Using PET-OMAD-S in UPET 0.3.1, we calculated the lattice parameter b and lattice parameter a of 6 crystals of space group Ama2 that contain selenium, and the results are collected in the table below. Unlike the other columns, the mean atomic mass was not calculated but simply read off the chemical formula. It is worth remembering that such calculations say nothing about whether every one of these crystals can be synthesised. Some are known only as predictions.

```
crystal	mean atomic mass (u)	b (Å)	a (Å)
ZnAl2Se4	62	7.7991	7.806
CdCu2SnSe4	84	8.2295	8.167
Al2CdTe2Se2	83	8.5533	8.225
Li2HgSiSe4	70	8.2947	8.327
CdCu2SnTeSe3	90	8.3454	8.335
ZnAu2SnSe4	112	8.3462	8.399
```

- ZnAu2SnSe4 has the largest lattice parameter a in the table, 8.399 Å, and ZnAl2Se4 the smallest lattice parameter a, 7.806 Å.
- Where the mean atomic mass is higher, the lattice parameter a is usually larger as well.
- The trend is not without exceptions. The mean atomic mass of CdCu2SnSe4 is higher than that of Li2HgSiSe4, 84 u compared with 70 u, but the lattice parameter a of CdCu2SnSe4 is smaller: 8.167 Å against 8.327 Å.
- The 3 crystals that contain tin have a mean lattice parameter a of 8.300 Å, against 8.119 Å for the rest.